**Crystals of space group P2_1/c: maximum atomic spin moments**

Calculations with PBE in CP2K 2026.2 gave the maximum atomic spin moments of 6 crystals of space group P2_1/c, which are listed here. The crystal structures had been relaxed beforehand with PBEsol. No calculation is involved in the mean atomic mass, which is determined by the formula.

```
crystal   max. spin moment of an atom (μB)  mean atomic mass (u)
MgCoTe4                                0.8                  98.9
HfVS4                                  1.4                  59.6
TiRuO4                                 0.0                  35.5
TiNbO4                                 0.3                  34.1
YScTi2O6                               1.0                  32.6
VO2                                    1.2                  27.6
```

The mean atomic mass varies without clear dependence on the maximum atomic spin moment in this table. HfVS4 shows the largest maximum atomic spin moment, 1.4 μB, while TiRuO4 shows the smallest maximum atomic spin moment, 0.0 μB.